Table of density of states near the Fermi level and net spin moment per atom for single layers that contain sulfur

The following table gives density of states near the Fermi level and net spin moment per atom for 8 single layers that contain sulfur, as calculated by Quantum ESPRESSO 7.5 at the PBEsol level.

```json
[
  {"crystal": "TiPS4", "DOS within 0.2 eV of the Fermi level (states/eV per atom)": 0.364, "net moment per atom (μB)": 0.073},
  {"crystal": "IrMoS4", "DOS within 0.2 eV of the Fermi level (states/eV per atom)": 0.381, "net moment per atom (μB)": 0.159},
  {"crystal": "HfVSe2S2", "DOS within 0.2 eV of the Fermi level (states/eV per atom)": 0.449, "net moment per atom (μB)": 0.180},
  {"crystal": "VFeTe2S2", "DOS within 0.2 eV of the Fermi level (states/eV per atom)": 0.450, "net moment per atom (μB)": 0.063},
  {"crystal": "VMn2SbS5", "DOS within 0.2 eV of the Fermi level (states/eV per atom)": 0.499, "net moment per atom (μB)": 1.242},
  {"crystal": "VPS4", "DOS within 0.2 eV of the Fermi level (states/eV per atom)": 0.531, "net moment per atom (μB)": 0.323},
  {"crystal": "Cr3S4", "DOS within 0.2 eV of the Fermi level (states/eV per atom)": 0.576, "net moment per atom (μB)": 1.335},
  {"crystal": "MnFeP2S6", "DOS within 0.2 eV of the Fermi level (states/eV per atom)": 0.757, "net moment per atom (μB)": 0.825}
]
```

The largest net spin moment per atom in the table is that of Cr3S4 (1.335 μB), the smallest that of VFeTe2S2 (0.063 μB). Density of states near the Fermi level and net spin moment per atom tend to rise together across the table. VFeTe2S2 and IrMoS4 do not follow this tendency. The density of states near the Fermi level of VFeTe2S2 is higher (0.450 states/eV per atom vs. 0.381 states/eV per atom), yet its net spin moment per atom is smaller than that of IrMoS4 (0.063 μB vs. 0.159 μB).